Net spin moment per atom, work function and density of states near the Fermi level across sheets that contain cobalt

We ran rev-vdW-DF2 calculations in VASP on 8 sheets that contain cobalt, and what you see in the table are the resulting net spin moment per atom, work function and density of states near the Fermi level.

| crystal | form | net moment per atom (μB) | work function (eV) | DOS within 0.2 eV of the Fermi level (states/eV per atom) |
|---|---|---|---|---|
| CoI2 | parallel, I over I | 0.33 | 4.788 | 0.830 |
| CoO2 | parallel, O over O | 0.29 | 7.939 | 0.834 |
| CoMoSe2S2 | single layer | 0.15 | 5.116 | 0.593 |
| CoH2O2 | 4 layers | 0.60 | 2.252 | 0.901 |
| CoBi2Se4 | 2 layers | 0.14 | 4.805 | 0.355 |
| CoNiI4 | 2 layers | 0.48 | 4.989 | 0.693 |
| CoSnCl6 | 2 layers | 0.38 | 6.527 | 0.822 |
| CoSb2Te4 | single layer | 0.15 | 4.245 | 0.431 |

Now compare density of states near the Fermi level with net spin moment per atom: crystals with a higher density of states near the Fermi level mostly have a larger net spin moment per atom too. If you compare CoO2 with CoNiI4, it goes against the trend. CoO2 has the higher density of states near the Fermi level (0.834 states/eV per atom against 0.693 states/eV per atom), and still its net spin moment per atom (0.29 μB) is smaller than that of CoNiI4 (0.48 μB).